The table below lists the surface energy and mean nearest-neighbour distance of 7 films that contain aluminium, all calculated with PET-MAD-S 1.6 in UPET 0.3.1.

```json
[
  {"crystal": "Al2Ga2SbAs3(11-20)", "crystal structure": "R3m", "film": "10.2 Å", "surface energy (J/m²)": 0.687, "mean nearest-neighbour distance (Å)": 2.46},
  {"crystal": "AlGa4Sb5(11-20)", "crystal structure": "R3m", "film": "4.3 Å", "surface energy (J/m²)": 0.497, "mean nearest-neighbour distance (Å)": 2.61},
  {"crystal": "LaAl3Ag(100)", "crystal structure": "I4mm", "film": "8.7 Å", "surface energy (J/m²)": 1.181, "mean nearest-neighbour distance (Å)": 2.72},
  {"crystal": "TiAl2(010)", "crystal structure": "Cmmm", "film": "18.1 Å", "surface energy (J/m²)": 1.701, "mean nearest-neighbour distance (Å)": 2.72},
  {"crystal": "Al7Ga(11-20)", "crystal structure": "R-3m", "film": "6.9 Å", "surface energy (J/m²)": 1.017, "mean nearest-neighbour distance (Å)": 2.76},
  {"crystal": "TiAl(110)", "crystal structure": "P4/mmm", "film": "16.0 Å", "surface energy (J/m²)": 1.891, "mean nearest-neighbour distance (Å)": 2.79},
  {"crystal": "Sc2Al(11-20)", "crystal structure": "P6_3/mmc", "film": "12.2 Å", "surface energy (J/m²)": 1.419, "mean nearest-neighbour distance (Å)": 2.90}
]
```

The surface energy spans from 0.497 J/m² for AlGa4Sb5(11-20) up to 1.891 J/m² for TiAl(110). There is a general tendency for a larger mean nearest-neighbour distance to come with a higher surface energy, with some exceptions. Compare TiAl2(010) with Al7Ga(11-20): the surface energy is higher for TiAl2(010) (1.701 J/m² against 1.017 J/m²), while the mean nearest-neighbour distance is smaller (2.72 Å against 2.76 Å). The mean surface energy is 0.734 J/m² among the 3 crystals that contain gallium and 1.548 J/m² among the rest.